Computed density of states near the Fermi level and work function, films with (11-20) faces

Listed below are 12 films with (11-20) faces with their density of states near the Fermi level and work function. All values were calculated with PBE, using GPAW. Before these calculations, each structure was relaxed using PBEsol.

```
crystal          crystal structure                    film  DOS within 0.2 eV of the Fermi level (states/eV per atom)  work function (eV)
Fe2TeSe(11-20)               P-6m2                   7.8 Å                                                      1.179                 4.1
AuPd(11-20)                   R-3m                   4.2 Å                                                      1.026                 5.0
V2CO(11-20)                   R-3m                   7.3 Å                                                      0.840                 3.9
TiS(11-20)                 WC type                  11.3 Å                                                      0.754                 3.6
HfTaSi2(11-20)                R-3m                   7.3 Å                                                      0.526                 4.4
Ta3W2N5(11-20)                   –   7 Å, W at the surface                                                      0.523                 4.8
AuSbTe2(11-20)                 R3m                   6.2 Å                                                      0.489                 4.5
PtSb2(11-20)                 P-3m1                   3.9 Å                                                      0.344                 4.5
CuBi(11-20)              NiAs type                   8.7 Å                                                      0.344                 4.2
Ca2N(11-20)                      –  9 Å, Ca at the surface                                                      0.337                 2.3
Si3Ge3C2(11-20)               P3m1                   8.4 Å                                                      0.252                 4.3
Si2GeC(11-20)                  R3m                   7.0 Å                                                      0.210                 4.6
```

The density of states near the Fermi level and the work function appear unrelated across this table. Mean density of states near the Fermi level: 0.329 states/eV per atom for the 3 crystals that contain silicon, 0.648 states/eV per atom for the rest. The lowest density of states near the Fermi level is that of Si2GeC(11-20), 0.210 states/eV per atom. The highest is that of Fe2TeSe(11-20), 1.179 states/eV per atom.